## Change in volume per atom, distance to the site's neighbours and substitution energy in a set of gallium-doped crystals

The table below gives the change in volume per atom, distance to the site's neighbours and substitution energy of 11 gallium-doped crystals, calculated with MACE-MPA-0+D3(BJ) in MACE.

```
crystal     crystal structure                      defect  change in volume (%)  mean distance to neighbours (Å)  substitution energy (eV)
NaCdSb                   Pnma  Ga-doped, cell of 24 atoms                 -0.68                           2.7986                      0.17
HfSnSe4                 P-3m1  Ga-doped, cell of 24 atoms                 -2.71                           2.6422                      3.46
ZnIn2SnAs4              I-42m  Ga-doped, cell of 32 atoms                  0.24                           2.5013                      0.21
Cd4TeSeS2                P3m1  Ga-doped, cell of 32 atoms                 -1.21                           2.4548                      0.27
WMo3S8                  P-6m2  Ga-doped, cell of 48 atoms                  0.60                           2.4352                      2.88
MgGeP2                 Pna2_1  Ga-doped, cell of 32 atoms                  0.75                           2.3472                     -0.45
ZnGeO3                   Pnma  Ga-doped, cell of 40 atoms                  0.55                           1.9886                      0.25
BaSnF4                 P4/nmm  Ga-doped, cell of 24 atoms                  1.86                           1.9494                      0.83
Si3GeO8                  Cmmm  Ga-doped, cell of 24 atoms                  2.72                           1.9352                      3.83
MgZn7O8                  Amm2  Ga-doped, cell of 32 atoms                  0.14                           1.8896                     -0.56
SiGeO4                 C222_1  Ga-doped, cell of 24 atoms                  2.16                           1.8297                      1.21
```

The distance to the site's neighbours ranges from 1.8297 Å for Ga-doped SiGeO4 up to 2.7986 Å for Ga-doped NaCdSb. Taken as a whole, the table suggests that a smaller change in volume per atom usually accompanies a larger distance to the site's neighbours. An exception is Ga-doped MgGeP2 compared with Ga-doped MgZn7O8: although the distance to the site's neighbours of Ga-doped MgGeP2 is larger (2.3472 Å against 1.8896 Å), its change in volume per atom is larger (0.75 % against 0.14 %). If the table is divided according to whether the crystals contain oxygen, the 4 that do have a mean distance to the site's neighbours of 1.9108 Å and the rest 2.4470 Å. Defect energies are given for neutral defects, with atoms exchanged with the pure elements.